Maximum gap near the Fermi level and maximum atomic spin moment of point defects in crystals that contain lithium

This entry covers 14 point defects in crystals that contain lithium. Their maximum gap near the Fermi level and maximum atomic spin moment come from LDA calculations run in VASP 6.6.1.

```
crystal    crystal structure                            defect  max. gap near the Fermi level (eV)  max. spin moment of an atom (μB)
Li2MnO3                 C2/m        Pt-doped, cell of 36 atoms                                 0.7                              2.86
Li6VBr8                Fm-3m        Se-doped, cell of 30 atoms                                 1.1                              2.23
Li7TaO6                   R3                          7.14% Ni                                 0.9                              0.90
RbLiO               P6_3/mmc        Ni-doped, cell of 24 atoms                                 0.5                              0.81
Li2TaNbO6                 R3      Nb vacancy, cell of 39 atoms                                 2.4                              0.78
LiAlC2O6                 R-3         P-doped, cell of 40 atoms                                 1.6                              0.36
LiAlO2                  R-3m        Zn-doped, cell of 64 atoms                                 5.3                              0.30
CaLi6Cl8               Fm-3m        Pb-doped, cell of 30 atoms                                 3.0                              0.28
Li2Si2O5                Ccc2        Cl-doped, cell of 36 atoms                                 4.3                              0.16
Li2NbBiO6                 R3        Zr-doped, cell of 40 atoms                                 1.8                              0.11
NaLi3S2                Fd-3m  F interstitial, cell of 25 atoms                                 3.0                              0.10
LiNbO3                   R3c        Zr-doped, cell of 40 atoms                                 3.4                              0.07
NaLiNb2O6                 R3      Li vacancy, cell of 39 atoms                                 2.9                              0.07
Li3ClO                 Pm-3m      Cl vacancy, cell of 39 atoms                                 2.5                              0.01
```

The maximum atomic spin moment mostly falls as the maximum gap near the Fermi level rises. Zn-doped LiAlO2 and the Cl vacancy in Li3ClO go against this: Zn-doped LiAlO2 has a maximum gap near the Fermi level of 5.3 eV and the Cl vacancy in Li3ClO one of 2.5 eV, but the maximum atomic spin moment is 0.30 μB for Zn-doped LiAlO2 and 0.01 μB for the Cl vacancy in Li3ClO, so that of Zn-doped LiAlO2 is larger. Likewise, Cl-doped Li2Si2O5 does not follow the pattern relative to the Li vacancy in NaLiNb2O6. Its maximum gap near the Fermi level is larger (4.3 eV, compared with 2.9 eV for the Li vacancy in NaLiNb2O6), and yet its maximum atomic spin moment of 0.16 μB is larger than the value of 0.07 μB for the Li vacancy in NaLiNb2O6. Of all the crystals listed, Zn-doped LiAlO2 comes out with the largest maximum gap near the Fermi level (5.3 eV), while Ni-doped RbLiO has the smallest (0.5 eV).